Surface energy and mean nearest-neighbour distance of films that contain antimony

For 8 films that contain antimony we computed the surface energy and mean nearest-neighbour distance with SevenNet-0 in SevenNet, and the results are collected in the table.

| crystal | crystal structure | film | surface energy (J/m²) | mean nearest-neighbour distance (Å) |
|---|---|---|---|---|
| AlInSbP(11-20) | P3m1 | 8.5 Å | 0.283 | 2.52 |
| Al3Ga2Sb5(11-20) | R3m | 4.4 Å | 0.334 | 2.64 |
| In2SbP(11-20) | R3m | 6.6 Å | 0.339 | 2.64 |
| Ga2SbP(11-20) | P3m1 | 8.1 Å | 0.358 | 2.44 |
| Al2Ga3Sb4As(010) | Cm | 8.6 Å | 0.408 | 2.58 |
| Al2Ga3Sb2As3(100) | I-4m2 | 8.4 Å | 0.457 | 2.50 |
| CrSb2(010) | Pnnm | 6.9 Å | 0.622 | 2.65 |
| FeSb2(010) | Pnnm | 12.9 Å | 0.934 | 2.54 |

Knowing the mean nearest-neighbour distance of a crystal in this table tells you little about its surface energy.